**Crystals that contain oxygen: calculated elastic constant C11 and minimum direct gap**

The following table reports calculated values of the elastic constant C11 and minimum direct gap for 9 crystals that contain oxygen, obtained at the r2SCAN level in the unnamed plane-wave code.

```
crystal            C11 (GPa)  minimum direct gap (eV)
VAgO3 (Fd-3m)          207.0                     1.30
Ca4BiSbO (I4mm)        105.7                     1.53
MgZn3O4 (P3m1)         209.1                     1.68
CaSnO2 (P4mm)           86.6                     2.24
ScGaIn2O6 (P-6m2)      280.3                     2.65
KLaHf2O6 (Fm-3m)       373.5                     3.23
K2TaSbO6 (Fm-3m)       419.6                     3.40
LaTaSi2O8 (I-4m2)      362.4                     3.55
LaSc2AlO6 (R3)         299.3                     4.88
```

The elastic constant C11 spans the range from 86.6 GPa for CaSnO2 to 419.6 GPa for K2TaSbO6. In most of these crystals a larger minimum direct gap is matched by a higher elastic constant C11, although this holds as a tendency rather than a rule. A counterexample is provided by CaSnO2, whose minimum direct gap is larger than that of VAgO3 (2.24 eV against 1.30 eV) while its elastic constant C11 is lower (86.6 GPa against 207.0 GPa). Likewise, LaSc2AlO6 has a larger minimum direct gap than KLaHf2O6, with 4.88 eV against 3.23 eV, but its elastic constant C11 of 299.3 GPa is nonetheless lower than that of KLaHf2O6, which is 373.5 GPa. The 3 crystals that contain lanthanum have a mean elastic constant C11 of 345.1 GPa, compared with 218.1 GPa for the remainder.